Calculated values of surface energy and mean nearest-neighbour distance are given below for 10 films with (110) faces. All calculations were performed with CHGNet 0.3.0 in the chgnet package.

```
crystal       crystal structure    film  surface energy (J/m²)  mean nearest-neighbour distance (Å)
NaSi2N3(110)             Cmc2_1   9.5 Å                  1.143                               1.8221
MnGa(110)                P4/mmm   5.8 Å                  0.803                               2.6319
MnInNi2(110)            Heusler   4.2 Å                  0.772                               2.4520
NaC(110)               I4_1/acd   7.1 Å                  0.342                               1.8878
MnNi2Sn(110)            Heusler   6.3 Å                  0.790                               2.5507
Mg3ZnO4(110)             P4/mmm  10.6 Å                  0.715                               2.1143
RuP2(110)                  Pnnm   7.7 Å                  0.691                               2.2701
NbAlRu2(110)             P4/mmm   4.3 Å                  1.292                               2.5445
NaLaO2(110)            I4_1/amd   5.1 Å                  0.974                               2.2859
AlN(110)            zinc blende   6.2 Å                  1.657                               1.8275
```

The surface energy and the mean nearest-neighbour distance do not appear to be related in any clear way here. Of the listed crystals, MnGa(110) has the largest mean nearest-neighbour distance, at 2.6319 Å, and NaSi2N3(110) the smallest, at 1.8221 Å.